Listed here are 12 crystals of space group P-3m1 with their band gap, effective electron mass and effective hole mass, calculated with PBEsol in FLEUR. Mean atomic masses are taken from the formulas, not from the calculations.

```
crystal    mean atomic mass (u)  band gap (eV)  electron mass (mₑ)  hole mass (mₑ)
MgAl2C2                      20          1.655                0.36             0.6
Mg3P2                        27          1.119                0.33             0.3
SrMg2F6                      28          5.942                0.49             3.1
Mg4ZnCdO6                    31          2.213                0.36             1.2
Mg4CdSnO6                    35          0.726                0.78             1.8
Si2Ge                        43          0.453                0.27             0.2
CaZn2P2                      47          0.727                0.32             0.2
Sr3SO2                       54          2.135                0.46             0.7
LuYO3                        62          4.016                0.81             1.1
CaMg2Bi2                    101          0.515                0.04             0.1
CsAu3O2                     126          1.668                0.76             0.5
CsAu3S2                     131          1.693                0.34             0.4
```

Crystals with a larger effective hole mass mostly have a larger effective electron mass as well. For Mg4ZnCdO6 and CsAu3O2 the order is not as expected. Mg4ZnCdO6 has a larger effective hole mass (1.2 mₑ against 0.5 mₑ) and a smaller effective electron mass (0.36 mₑ against 0.76 mₑ). The 5 crystals that contain oxygen have a mean effective electron mass of 0.63 mₑ. The others have a mean of 0.31 mₑ.